# Results for crystals of space group P2/m: formation energies

The formation energies shown here for 11 crystals of space group P2/m come from PBE+D3(BJ) calculations run in GPAW. The mean atomic mass is taken from the formula rather than from the calculations.

| crystal | mean atomic mass (u) | formation energy (eV/atom) |
|---|---|---|
| TiPtTe4 | 125.6 | -0.4367 |
| Hf2TiSnS8 | 65.0 | -1.3066 |
| NbPtS4 | 69.4 | -0.6527 |
| VBiTe2Se2 | 112.2 | -0.2664 |
| VCrS4 | 38.5 | -0.8371 |
| Sn2Te2SeS | 100.6 | -0.2551 |
| TaBiTe4 | 150.1 | -0.1662 |
| HfMoSe4 | 98.4 | -0.8218 |
| LaVTe4 | 116.7 | -0.5821 |
| GeSn3Se8 | 88.4 | -0.3115 |
| Sn2Te3S | 108.7 | -0.1929 |

Among these, TaBiTe4 has the highest formation energy (-0.1662 eV/atom) and Hf2TiSnS8 has the lowest formation energy (-1.3066 eV/atom). There is a general tendency here: the mean atomic mass is mostly higher where the formation energy is higher. Compare Sn2Te2SeS with TiPtTe4. Although the formation energy of Sn2Te2SeS is higher (-0.2551 eV/atom against -0.4367 eV/atom), its mean atomic mass is lower, at 100.6 u against 125.6 u.